# Table of densities for crystals that contain phosphorus

The densities given here for 15 crystals that contain phosphorus are calculated values (PBE, VASP). The mean atomic mass in the table is determined by the composition alone and is not an output of the calculations.

```
crystal            mean atomic mass (u)  density (g/cm³)
Ga5InP6 (P4/mmm)                   54.1              5.0
AlGa2P3 (P3m1)                     43.2              3.4
Sc3Ir4P (P4/mmm)                  116.8             12.1
AlB2P3 (P3m1)                      23.6              2.7
BP2 (P-4m2)                        24.3              2.9
Ga3InP4 (P4/mmm)                   56.0              5.0
GaIn2P3 (P3m1)                     65.4              4.4
ScIn3SbP (P4/mmm)                  90.4              4.9
ScAl2P3 (P4/mmm)                   32.0              3.1
LiTi2P3 (P-3m1)                    32.6              3.3
Ge3P4 (C2/m)                       48.8              4.2
As3P2 (P-3m1)                      57.3              4.8
Pb2P (P4/nmm)                     148.5              8.9
Al4B3P (P-6m2)                     21.4              2.9
Al2BiP (P-4m2)                     73.5              4.6
```

In general, the mean atomic mass is higher where the density is higher. Although the density of Ga5InP6 (5.0 g/cm³) is higher than that of Al2BiP (4.6 g/cm³), the mean atomic mass of Ga5InP6 (54.1 u) is lower than that of Al2BiP (73.5 u). The heavier atoms of Al2BiP do not make it denser than Ga5InP6, because its volume per atom of 26.3 Å³ is sufficiently larger than the 18.0 Å³ of Ga5InP6.